Below are 14 crystals that contain germanium. For each, longitudinal speed of sound, volume per atom and shear modulus were calculated with GFN1-xTB, using tblite.

```
crystal             longitudinal speed of sound (km/s)  volume per atom (Å³)  shear modulus (GPa)
Ga8GeSnO16 (P-1)                                   5.6                 11.53                 49.5
ZrSi4GeN8 (Pm)                                     7.0                 11.97                 48.7
Si7GeSnC7 (P3m1)                                   8.7                 12.61                 93.4
Si4Ge2PbC3 (I-4m2)                                 6.4                 16.28                 65.1
Ge3C (Cm)                                          5.1                 18.27                 40.0
Si2Ge5C (P-42m)                                    5.6                 20.76                 37.7
Si3Ge3PbC (P3m1)                                   5.1                 21.61                 36.8
Si8Ge3Sn (Cm)                                      6.1                 23.25                 35.6
Si3Ge7 (Cm)                                        5.4                 23.56                 37.0
Si3Ge2Sn (Cm)                                      5.5                 24.11                 35.4
Si5Ge3Sn2 (Cm)                                     5.5                 24.20                 35.0
Si3Ge2Sn (Imm2)                                    5.4                 24.23                 31.6
SiGe8Sn3 (P31m)                                    4.4                 25.94                 25.8
SiGe2Sn3 (P3m1)                                    4.3                 28.02                 22.2
```

- The longitudinal speed of sound is highest for Si7GeSnC7 (8.7 km/s) and lowest for SiGe2Sn3 (4.3 km/s).
- Where the longitudinal speed of sound is higher, the shear modulus is mostly higher too.
- Si8Ge3Sn does not follow this. Its longitudinal speed of sound is higher than that of Ge3C, 6.1 km/s against 5.1 km/s. Yet its shear modulus is lower: 35.6 GPa against 40.0 GPa.